### Calculated distance to the site's neighbours and change in volume per atom for point defects in crystals that contain carbon

Below, the distance to the site's neighbours and change in volume per atom are listed for 10 point defects in crystals that contain carbon. These values were obtained from calculations with PET-OMAD-S in UPET.

```
crystal     crystal structure                                                             defect  mean distance to neighbours (Å)  change in volume (%)
Zr2HfCN2                 Imm2                                                             25% Cl                            2.579                  8.88
Sc2C                CdI2 type                                          P-doped, cell of 27 atoms                            2.481                  2.96
C                      I4/mmm                                          B-doped, cell of 32 atoms                            1.595                  1.05
SiC                    P6_3mc                                                            4.17% B                            1.926                  0.90
TaNb2C3                  Immm  Zr-doped, +2% biaxial strain in the (001) plane, cell of 30 atoms                            2.279                  0.51
Hf2CN                    R-3m                                         Zr-doped, cell of 28 atoms                            2.301                  0.26
HfMoCN                   P3m1                                          O-doped, cell of 36 atoms                            2.264                  0.10
AlW3C2               P6_3/mmc                                                           16.7% Ga                            2.878                  0.03
Ti2Ta2NbC5                R3m                                                            6.67% N                            2.276                 −0.11
TaSiC2                 P6_3mc                                                              25% N                            1.959                 −2.82
```

No clear relation between the change in volume per atom and the distance to the site's neighbours can be seen in this table. Of all crystals listed, AlW3C2 with 16.7% Ga has the largest distance to the site's neighbours, at 2.878 Å, and B-doped C the smallest, at 1.595 Å.